Density of states near the Fermi level, mean nearest-neighbour distance, band gap and Young's modulus across crystals that contain scandium

Below are 11 crystals that contain scandium with their density of states near the Fermi level, mean nearest-neighbour distance, band gap and Young's modulus, all computed at the PBEsol level using the unnamed code.

```
crystal,DOS within 0.2 eV of the Fermi level (states/eV per atom),mean nearest-neighbour distance (Å),band gap (eV),Young's modulus (GPa)
ScHfAl (P4/nmm),0.9,2.9211,0.00,63
Sc2AlGa (P4/mmm),0.4,2.8825,0.00,100
Sc2GaCu (P4/mmm),0.9,2.8301,0.00,118
Sc6Ga2O (Fm-3m),1.0,2.3533,0.00,123
ScCu2 (I4/mmm),0.4,2.6413,0.00,127
Sc4Al3Ru (Im-3m),0.6,2.8593,0.00,148
Sc2PSe (R-3m),0.4,2.6253,0.00,156
ScFe2 (cubic Laves),0.7,2.5578,0.00,189
Sc3ZnO (Pm-3m),0.4,2.3344,0.00,197
YSc2BN4 (I4/mmm),0.0,1.8736,0.00,240
ScIr2 (cubic Laves),0.6,2.7384,0.00,289
```

Of all entries, ScIr2 has the highest Young's modulus, at 289 GPa, and ScHfAl the lowest, at 63 GPa. Crystals with a higher Young's modulus tend to have a smaller mean nearest-neighbour distance. Despite a Young's modulus of 289 GPa, higher than the 123 GPa of Sc6Ga2O, ScIr2 has a mean nearest-neighbour distance of 2.7384 Å, which is larger than the 2.3533 Å of Sc6Ga2O. The band gaps here come from PBEsol, which usually gives values smaller than measured ones.